For 10 crystals that contain silicon, we calculated the band gaps with AM05, using VASP 6.6.1, and gathered the results in the table. For the geometry, an earlier relaxation with LDA was used. One property here is not a result of the calculations at all: the mean atomic mass follows from the formula alone.

| crystal | structure | band gap (eV) | mean atomic mass (u) |
|---|---|---|---|
| Ir7Si2Ge2 | P3m1 | 0.000 | 140.63 |
| NiPt2IrSi2 | R-3m | 0.000 | 116.21 |
| ZrSiGe2O8 | Cmm2 | 2.535 | 32.71 |
| Co7Si2Ge2 | P3m1 | 0.000 | 55.81 |
| ZrSiGe2O8 | Immm | 2.652 | 32.71 |
| Pt7Si2Ge2 | P3m1 | 0.000 | 142.45 |
| Ni7Si2Ge2 | P3m1 | 0.000 | 55.66 |
| ZrSiGe2O8 | Cmmm | 2.414 | 32.71 |
| Si2Ge3SnN8 | Pm | 2.490 | 36.06 |
| ZrSiO4 | P-4m2 | 2.181 | 30.55 |

A higher mean atomic mass mostly comes with a smaller band gap. Not every crystal fits. ZrSiGe2O8 (Cmm2) has a mean atomic mass of 32.71 u and ZrSiO4 one of 30.55 u, so the mean atomic mass of ZrSiGe2O8 (Cmm2) is higher. Yet the band gap of ZrSiGe2O8 (Cmm2) is larger: 2.535 eV against 2.181 eV. Split the table in two. The 4 crystals that contain oxygen average 2.446 eV in band gap, the others 0.415 eV.

One caution applies here. Whether every one of these crystals can be made is not something such calculations reveal, and some are known only on paper.